Listed below are 13 point defects in crystals that contain indium together with their maximum shift of a host atom and outward shift of the neighbours, as calculated with r2SCAN in the unnamed plane-wave code.

```
crystal      crystal structure                                                       defect  max. shift of a host atom (Å)  mean outward shift of neighbours (Å)
Ga4InCu3O8                Pmm2                   Ga vacancy (site 1 of 2), cell of 31 atoms                           3.25                                   0.1
AgInTe2                  I-42d                                 Te vacancy, cell of 31 atoms                           0.78                                   0.1
Al3Ga2InTe6                  –           Te vacancy (next to 3 Al), sheet, cell of 35 atoms                           0.40                                  -0.3
In6As5P                   P3m1                   As vacancy (site 2 of 5), cell of 35 atoms                           0.34                                  -0.3
In3SbAs2                    Pm            Sb-on-In antisite (site 1 of 6), cell of 24 atoms                           0.28                                   0.1
In4Te3                    R-3m            In-on-Te antisite (site 2 of 2), cell of 28 atoms                           0.24                                   0.0
In2O3                     R-3c                                  O vacancy, cell of 39 atoms                           0.22                                   0.0
AlGa3In3Sb7                R3m            Ga-on-Sb antisite (site 6 of 7), cell of 42 atoms                           0.20                                  -0.2
YIn3                Cu3Au type                                  Y vacancy, cell of 31 atoms                           0.11                                  -0.1
Hf3InN4                  Pm-3m                          In-on-Hf antisite, cell of 64 atoms                           0.10                                   0.0
AlGaIn2N4                   Pm                          Al-on-Ga antisite, cell of 32 atoms                           0.05                                  -0.1
ScNbInC                 P6_3mc                          Nb-on-In antisite, cell of 32 atoms                           0.04                                   0.0
In2Ag3Au3                 Pmm2  Ag-on-Au antisite (next to 6 Ag and 6 Au), cell of 32 atoms                           0.03                                   0.0
```

The maximum shift of a host atom spans a range from 0.03 Å for the Ag-on-Au antisite in In2Ag3Au3 to 3.25 Å for the Ga vacancy in Ga4InCu3O8. The maximum shift of a host atom does not follow the outward shift of the neighbours in any recognisable way across this set.